### Results for films with (100) faces: density of states near the Fermi level and work function

Below are density of states near the Fermi level and work function of 11 films with (100) faces. All values come from LDA calculations run in GPAW. Relaxation was done separately, with PBEsol, ahead of these calculations.

| crystal | crystal structure | film | DOS within 0.2 eV of the Fermi level (states/eV per atom) | work function (eV) |
|---|---|---|---|---|
| ZrTiSi2(100) | Pmn2_1 | 7.4 Å | 0.61 | 3.98 |
| Nb3B2(100) | P4/mbm | 6.2 Å | 0.85 | 4.19 |
| InSb(100) | I-4m2 | 11.6 Å | 0.36 | 4.53 |
| Os3Bi2Sb4(100) | – | 9 Å, Bi at the surface | 0.72 | 4.62 |
| TiWO4(100) | I-4m2 | 5.9 Å | 0.40 | 4.62 |
| TiWSi2Ge2(100) | C2 | 8.3 Å | 0.56 | 4.66 |
| V3B4(100) | Immm | 4.4 Å | 0.58 | 4.97 |
| TaSiAs(100) | P4/nmm | 3.5 Å | 0.53 | 5.03 |
| NbVSe4(100) | Cmmm | 8.7 Å | 0.60 | 5.23 |
| TiIrO4(100) | Cmmm | 6.4 Å | 0.48 | 6.07 |
| RhO2(100) | rutile | 11.2 Å | 0.83 | 6.78 |

The density of states near the Fermi level is highest for Nb3B2(100) and lowest for InSb(100), at 0.85 states/eV per atom and 0.36 states/eV per atom. Knowing the density of states near the Fermi level of a crystal here says little about its work function. With almost equal density of states near the Fermi level, 0.61 states/eV per atom for ZrTiSi2(100) and 0.60 states/eV per atom for NbVSe4(100), the two still differ clearly in work function, at 3.98 eV and 5.23 eV.